### Band gap and surface energy computed for films that contain rubidium

This table lists the band gap and surface energy of 13 films that contain rubidium, calculated with PBE in GPAW.

\begin{tabular}{lrrrr}
\hline
crystal & crystal structure & film & band gap (eV) & surface energy (J/m²) \\
\hline
CsRb(100) & P4/mmm & 10.4 Å & 0.000 & 0.08 \\
Rb6AsP(11-20) & P-6m2 & 15.3 Å & 0.000 & 0.18 \\
RbC8(10-10) & P6/mmm & 4.3 Å & 0.000 & 1.87 \\
Rb2PtS2(100) & Immm & 5.5 Å & 0.000 & 0.80 \\
Rb2PtC2(11-20) & P-3m1 & 5.5 Å & 0.518 & 0.21 \\
Rb2Se(111) & antifluorite & 13.8 Å & 1.708 & 0.14 \\
Rb2SnBr6(111) & Fm-3m & 6.4 Å & 1.737 & 0.05 \\
Rb2TiCl6(111) & Fm-3m & 5.9 Å & 2.301 & 0.06 \\
CsRbGa2S4(100) & C2 & 10.6 Å & 2.466 & 0.18 \\
RbLuSe2(11-20) & R-3m & 4.2 Å & 2.486 & 0.31 \\
RbYS2(11-20) & R-3m & 4.1 Å & 2.973 & 0.41 \\
CsRbClF(110) & P4mm & 12.6 Å & 4.627 & 0.08 \\
Rb2SnF6(10-10) & P-3m1 & 5.4 Å & 5.231 & 0.17 \\
\hline
\end{tabular}

Within the present data, the band gap gives little indication of the surface energy. Values of the surface energy lie between 0.05 J/m², for Rb2SnBr6(111), and 1.87 J/m², for RbC8(10-10).